Table: mean nearest-neighbour distance, formation energy and minimum optical phonon frequency for crystals that contain gallium

For 10 crystals that contain gallium, the mean nearest-neighbour distance, formation energy and minimum optical phonon frequency were computed with SevenNet-l3i5 in SevenNet. The table shows them.

| crystal | structure | mean nearest-neighbour distance (Å) | formation energy (eV/atom) | min. optical phonon at Γ (cm⁻¹) |
|---|---|---|---|---|
| YGaN2 | P3m1 | 2.040 | -0.8258 | 113.1 |
| GaNiCuAu | F-43m | 2.624 | -0.1164 | 113.0 |
| LiGa | Fd-3m | 2.711 | -0.3193 | 109.7 |
| TiGaCu6 | P4/mmm | 2.586 | -0.0667 | 107.1 |
| YGaN2 | Pmc2_1 | 2.048 | -0.9195 | 87.1 |
| Al2Ga3AsP4 | Imm2 | 2.388 | -0.4981 | 78.5 |
| Al2Ga3As4P | R3m | 2.447 | -0.4255 | 43.5 |
| AlGa6As4P3 | R3m | 2.423 | -0.3942 | 34.0 |
| GaCuS2 | P6_3/mmc | 2.228 | -0.3698 | 16.3 |
| Hf2Ga2InN5 | R-3m | 2.232 | -0.6729 | -107.8 |

The mean nearest-neighbour distance is largest for LiGa (2.711 Å) and smallest for YGaN2 (P3m1) (2.040 Å). In most cases, the crystal with the larger mean nearest-neighbour distance also has the higher formation energy. Compare LiGa with TiGaCu6: mean nearest-neighbour distance 2.711 Å against 2.586 Å, formation energy -0.3193 eV/atom against -0.0667 eV/atom. The mean nearest-neighbour distance of LiGa is larger, and still its formation energy is lower. Read any negative phonon frequency in the table as imaginary. An imaginary frequency means the structure is not stable in this form.